Mean nearest-neighbour distance, density of states near the Fermi level, formation energy and density for a set of crystals that contain niobium

In this exercise we examine 19 crystals that contain niobium. The table reports their mean nearest-neighbour distance, density of states near the Fermi level, formation energy and density, each calculated with PBE as implemented in GPAW.

```
crystal	structure	mean nearest-neighbour distance (Å)	DOS within 0.2 eV of the Fermi level (states/eV per atom)	formation energy (eV/atom)	density (g/cm³)
Ti3Nb	I4/mmm	2.815	1.671	0.085	5.6
Nb6GaPb	Pm-3	2.638	1.512	-0.030	9.5
Ti2NbMoC4	Cmm2	2.186	0.814	-0.150	6.3
NbAlCoNi	Pmmm	2.564	0.820	-0.310	7.4
TiNbAl2	Pmmm	2.820	0.671	-0.363	4.9
NbWSi4	P4/mmm	2.655	0.244	-0.406	7.6
Nb2S5	I4/mmm	2.334	0.454	-0.540	2.4
Ta2NbV2C5	Cm	2.124	0.368	-0.552	9.8
Nb2C	CdI2 type	2.194	0.459	-0.568	7.8
NbAlRu2	Heusler	2.677	0.075	-0.642	9.1
TaNbC2	P4/mmm	2.232	0.345	-0.650	11.0
ScNbC2	P4/mmm	2.249	0.176	-0.658	5.8
Nb2BiPS4	P-3m1	2.509	0.311	-0.671	5.6
TaNbCN	P4/mmm	2.220	0.412	-0.786	11.3
Ta2Nb2CN3	P3m1	2.200	0.263	-0.985	11.6
TiNb2CN2	I4mm	2.153	0.412	-1.099	7.2
TaNb3N4	P-6m2	2.209	0.197	-1.126	10.0
Ba2NbCoO6	P4/mmm	2.151	0.289	-2.376	6.4
Ca2TiNbO6	P4/mmm	2.111	0.200	-2.924	4.2
```

Of the crystals in the table, Ti3Nb has the highest density of states near the Fermi level, at 1.671 states/eV per atom, and NbAlRu2 the lowest, at 0.075 states/eV per atom. On the whole, crystals with a higher formation energy also have a higher density of states near the Fermi level. Consider, as a counterexample, NbWSi4 and TaNbCN. The formation energy is −0.406 eV/atom for NbWSi4 and −0.786 eV/atom for TaNbCN, whereas the density of states near the Fermi level is 0.244 states/eV per atom and 0.412 states/eV per atom, so the density of states near the Fermi level of NbWSi4 is lower despite its higher formation energy.

The volumes from PBE are usually a little larger than the measured values, and the densities correspondingly a little too low. Whether each of these crystals can be made is not settled by calculations of this kind. Some of them exist only on paper.